**Crystals of four elements: elastic constant C12, Debye temperature and Poisson's ratio**

This table gives the elastic constant C12, Debye temperature and Poisson's ratio of 17 crystals of four elements as calculated with SevenNet-l3i5 in SevenNet 0.13.0.

```
crystal              C12 (GPa)  elastic Debye temperature (K)  Poisson's ratio
Sc2GeTe2Se2 (R-3m)       18.93                            132           0.2798
CsLaSb2O7 (P4/mmm)       23.80                            336           0.2747
Al2In4As3P3 (P3m1)       39.06                            292           0.2838
GaBSbAs (R3m)            42.61                            277           0.3143
Y4SbAsS3 (P-6m2)         61.58                            227           0.3613
SrGa2Ge2O8 (P-3)         72.71                            361           0.3323
Ba2SrHf3O9 (P4/mmm)      81.96                            474           0.2475
TiSnPb2O6 (P4mm)         86.88                            334           0.2912
La2TiSnO6 (R-3)         108.79                            320           0.3347
ZnIn4CdO8 (F-43m)       112.27                            384           0.3381
Ba2TiRuO6 (P4/mmm)      114.51                            498           0.2761
TiAl2W3C2 (P3m1)        126.54                            346           0.3428
ZrTiSn2O6 (P4/mmm)      137.58                            494           0.3057
RbKNb2O6 (P4/mmm)       138.61                            636           0.2472
Al2RuBiO6 (R3)          150.29                            482           0.3058
Al3NiIrRu (P4mm)        166.06                            364           0.3635
Ti3NbCN3 (P4mm)         228.55                            764           0.2849
```

Crystals with a higher elastic constant C12 tend to have a higher Debye temperature as well. The tendency does not hold for Al3NiIrRu compared with Ba2TiRuO6. With 166.06 GPa its elastic constant C12 is higher than the 114.51 GPa of Ba2TiRuO6, while its Debye temperature of 364 K is lower than 498 K.

The comparison of TiAl2W3C2 with Ba2SrHf3O9 shows yet another exception of the same kind. With 126.54 GPa, TiAl2W3C2 has the higher elastic constant C12 (against 81.96 GPa for Ba2SrHf3O9), and still its Debye temperature, 346 K, is lower than the 474 K obtained for Ba2SrHf3O9. The elastic constant C12 spans from 18.93 GPa for Sc2GeTe2Se2 to 228.55 GPa for Ti3NbCN3.